The table lists the Debye temperature, Poisson's ratio and elastic constant C44 of 9 crystals that contain antimony, calculated with PET-MAD-S 1.6+D3(BJ) in UPET.

| crystal | elastic Debye temperature (K) | Poisson's ratio | C44 (GPa) |
|---|---|---|---|
| Al2SbAs (R3m) | 315.83 | 0.271 | 29.29 |
| AlGa4Sb5 (I-4) | 248.92 | 0.270 | 37.10 |
| AlSb (wurtzite) | 271.69 | 0.283 | 21.83 |
| Al5Sb2P3 (R3m) | 386.29 | 0.270 | 34.43 |
| In2SbP (R3m) | 226.43 | 0.308 | 21.06 |
| Al4GaSb5 (R3m) | 262.78 | 0.282 | 23.50 |
| AlGa3Sb3As (R3m) | 275.98 | 0.260 | 29.18 |
| In2SbP (P-4m2) | 228.18 | 0.307 | 32.04 |
| AlIn4Sb5 (R3m) | 207.75 | 0.293 | 19.77 |

The Poisson's ratio ranges from 0.260 for AlGa3Sb3As to 0.308 for In2SbP (R3m). The Poisson's ratio tends to fall as the Debye temperature rises. Compare AlSb with AlGa4Sb5: the Debye temperature is 271.69 K and 248.92 K, so AlSb has the higher Debye temperature. The Poisson's ratio of AlSb (0.283) is nevertheless higher than that of AlGa4Sb5 (0.270). The 3 crystals that contain indium have a mean Poisson's ratio of 0.303. The others have a mean of 0.273.